## Worked example: density, minimum direct gap and mean nearest-neighbour distance of crystals that contain zinc

For this exercise we calculated the density, minimum direct gap and mean nearest-neighbour distance of 6 crystals that contain zinc with HISS, using the unnamed code, and collected the results in the table. Unlike the other values, the mean atomic mass needs no calculation beyond the formula.

| crystal | density (g/cm³) | mean atomic mass (u) | minimum direct gap (eV) | mean nearest-neighbour distance (Å) |
|---|---|---|---|---|
| ZnS (rock salt) | 5.00 | 49 | 3.990 | 2.529 |
| ZnCd3S4 (P3m1) | 4.66 | 66 | 2.822 | 2.456 |
| ZnCd3Se4 (P3m1) | 5.52 | 90 | 2.035 | 2.571 |
| ZnCd3Te4 (P3m1) | 5.71 | 114 | 1.951 | 2.758 |
| Zn2HgSe3 (I2_12_12_1) | 7.10 | 95 | 1.336 | 2.524 |
| Zn2HgTe3 (I2_12_12_1) | 7.22 | 119 | 1.018 | 2.714 |

Compare the minimum direct gap with the density: where the first is larger, the second is usually lower. ZnS and ZnCd3S4 go against this. The minimum direct gap is larger for ZnS (3.990 eV) than for ZnCd3S4 (2.822 eV), whereas the density of ZnS, 5.00 g/cm³, is higher than that of ZnCd3S4, 4.66 g/cm³. In the series ZnCd3S4 4.66 g/cm³, ZnCd3Se4 5.52 g/cm³, ZnCd3Te4 5.71 g/cm³, one element moves down its group of the periodic table, and the density rises at each step. If we take only the 3 crystals that contain cadmium, we find a mean density of 5.30 g/cm³, compared with 6.44 g/cm³ for all others. The density ranges from 4.66 g/cm³ for ZnCd3S4 to 7.22 g/cm³ for Zn2HgTe3.